**Longitudinal speed of sound, elastic constant C12 and lattice parameter a of crystals with the Heusler structure that contain gold**

The table below lists the longitudinal speed of sound, elastic constant C12 and lattice parameter a of 9 crystals with the Heusler structure that contain gold. I calculate all values with PBEsol in VASP.

| crystal | longitudinal speed of sound (km/s) | C12 (GPa) | a (Å) |
|---|---|---|---|
| LiAlAu2 | 3.73 | 103.22 | 6.202 |
| ScAlAu2 | 3.85 | 121.96 | 6.508 |
| YInAu2 | 3.41 | 96.82 | 6.882 |
| CaCdAu2 | 3.05 | 72.01 | 6.877 |
| Ca2AuP | 4.30 | 25.65 | 7.048 |
| Sr2AuP | 3.74 | 22.20 | 7.418 |
| TmInAu2 | 2.98 | 83.54 | 6.878 |
| Mg2AuAs | 4.11 | 47.25 | 6.639 |
| MgScAu2 | 3.86 | 93.09 | 6.604 |

Of all the crystals here, ScAlAu2 comes out with the highest elastic constant C12 (121.96 GPa), while Sr2AuP has the lowest (22.20 GPa). The lattice parameter a and the elastic constant C12 mostly run against each other. A larger lattice parameter a usually comes with a lower elastic constant C12. YInAu2 and Mg2AuAs go against this: YInAu2 has the larger lattice parameter a (6.882 Å against 6.639 Å), yet its elastic constant C12 is higher, 96.82 GPa against 47.25 GPa. Compare Mg2AuAs and MgScAu2. Their lattice parameter a is nearly equal, 6.639 Å against 6.604 Å, yet the elastic constant C12 is 47.25 GPa for the one and 93.09 GPa for the other.